## Calculated densities of states near the Fermi level of crystals that contain tin

We calculate the densities of states near the Fermi level of 16 crystals that contain tin with LDA, using VASP, and collect the results in the table below. A relaxation with PBE provides the crystal structures used here. We take the mean atomic mass from the formula, so it does not depend on the calculations.

| crystal | structure | mean atomic mass (u) | DOS within 0.2 eV of the Fermi level (states/eV per atom) |
|---|---|---|---|
| CuAuSn8 | C222 | 121.0 | 0.45 |
| Ge2Sn | P-3m1 | 88.0 | 0.11 |
| AuPdSn2 | P-3m1 | 135.2 | 0.40 |
| Ge5Sn | P3m1 | 80.3 | 0.08 |
| Cu3Pd3Sn2 | R-3m | 93.4 | 0.34 |
| TaSnPb2O6 | P4/mmm | 81.0 | 0.30 |
| Co2CuAuSn2 | P-3m1 | 102.6 | 0.74 |
| Nb2GeSn | P3m1 | 94.3 | 0.99 |
| LiNi2Sn | Heusler | 60.8 | 0.62 |
| ZrSn2 | Fddd | 109.5 | 0.38 |
| Hf2GeSn | P3m1 | 137.1 | 1.09 |
| Ba4TlCdSn2 | R-3m | 137.9 | 0.73 |
| V3Sn | Pm-3n | 67.9 | 1.53 |
| SnGeSiC | Pmm2 | 57.9 | 0.29 |
| Mn2FeSnC | P4/mmm | 59.3 | 1.03 |
| AuSn4 | Ccce | 134.4 | 0.47 |

The density of states near the Fermi level ranges from 0.08 states/eV per atom for Ge5Sn to 1.53 states/eV per atom for V3Sn. No consistent trend links the mean atomic mass to the density of states near the Fermi level among the crystals listed. Although the mean atomic mass of Cu3Pd3Sn2 (93.4 u) is close to that of Nb2GeSn (94.3 u), the two differ clearly in density of states near the Fermi level, with 0.34 states/eV per atom and 0.99 states/eV per atom.